# Computed product of resistivity and mean free path and volume per atom for crystals of two elements

Below are the product of resistivity and mean free path and volume per atom for 8 crystals of two elements. I computed every value with PBE in GPAW 26.7.0.

| crystal | structure | resistivity × mean free path (×10⁻¹⁶ Ω m²) | volume per atom (Å³) |
|---|---|---|---|
| TiAl3 | Imm2 | 13.513 | 16.233 |
| VW | CsCl type | 5.796 | 14.665 |
| NiSi2 | fluorite | 12.535 | 13.500 |
| ZrB2 | P6/mmm | 23.666 | 10.241 |
| CuPd | CsCl type | 9.530 | 13.761 |
| Al3Rh | Cu3Au type | 12.527 | 14.621 |
| RuMo | R-3m | 4.747 | 14.786 |
| YP | rock salt | 66.888 | 22.733 |

Of all rows, YP shows the largest volume per atom, at 22.733 Å³. The smallest volume per atom belongs to ZrB2, at 10.241 Å³. In these crystals the volume per atom and the product of resistivity and mean free path look unrelated.